For 10 crystals that contain indium, the table gives the density, volume per atom and formation energy as MACE-MPA-0 calculations in MACE yield them. The formula alone determines the mean atomic mass, so this column is not a calculated result.

```
crystal       structure  density (g/cm³)  volume per atom (Å³)  formation energy (eV/atom)  mean atomic mass (u)
ScGaInN3           I4mm            6.200                12.120                      −0.501                 45.25
In2Si2O7           C2/m            4.827                12.439                      −2.411                 36.16
Ga2InN3            Imm2            6.328                12.958                      −0.315                 49.38
AlIn5N6              Cm            6.287                15.080                      −0.165                 57.09
AlInSO2              P1            4.108                16.643                      −1.820                 41.17
In3CuAg2Au9        P3m1           12.621                21.019                      −0.029                159.77
In4Ag              Ccce            7.285                25.853                      −0.001                113.43
AlIn5As5P            Pm            4.989                27.919                      −0.272                 83.89
AlGaIn2SbAs3         Cm            4.975                28.071                      −0.227                 84.11
KIn4             I4/mmm            5.187                31.911                      −0.142                 99.68
```

The table shows a tendency for the formation energy to increase along with the mean atomic mass. Compare In3CuAg2Au9 with In4Ag: the mean atomic mass of In3CuAg2Au9, 159.77 u, exceeds that of In4Ag, 113.43 u, yet the formation energy of In3CuAg2Au9, −0.029 eV/atom, is lower than the −0.001 eV/atom of In4Ag. Of all entries, In4Ag shows the highest formation energy (−0.001 eV/atom), while In2Si2O7 shows the lowest (−2.411 eV/atom). Some of these crystals exist only on paper, and calculations of this kind do not show whether all of them can be made.